## Computed values of mean nearest-neighbour distance and work function for films with (110) faces

Using PBE in Quantum ESPRESSO 7.5, the mean nearest-neighbour distance and work function were calculated for 7 films with (110) faces, and these values make up the table below.

| crystal | crystal structure | film | mean nearest-neighbour distance (Å) | work function (eV) |
|---|---|---|---|---|
| MoB4(110) | Immm | 5.1 Å | 1.81 | 4.9 |
| WMo(110) | CsCl type | 13.5 Å | 2.69 | 4.7 |
| ZnCu(110) | CsCl type | 14.7 Å | 2.56 | 4.6 |
| TaW(110) | CsCl type | 4.6 Å | 2.67 | 4.6 |
| Sn(110) | I4_1/amd | 10.5 Å | 3.01 | 4.2 |
| AuSn4(110) | Ccce | 8.7 Å | 2.85 | 4.1 |
| Cd2CuAuPb2(110) | F222 | 9.5 Å | 2.73 | 3.9 |

There is a tendency in the table for a larger work function to go together with a smaller mean nearest-neighbour distance, even if not every crystal fits it. One exception can be seen when comparing Sn(110) with Cd2CuAuPb2(110). Although Sn(110) has the larger work function (4.2 eV against 3.9 eV), its mean nearest-neighbour distance of 3.01 Å is larger than that of Cd2CuAuPb2(110), which is 2.73 Å. The two ends of the range of mean nearest-neighbour distance are Sn(110), with the largest mean nearest-neighbour distance of 3.01 Å, and MoB4(110), with the smallest mean nearest-neighbour distance of 1.81 Å.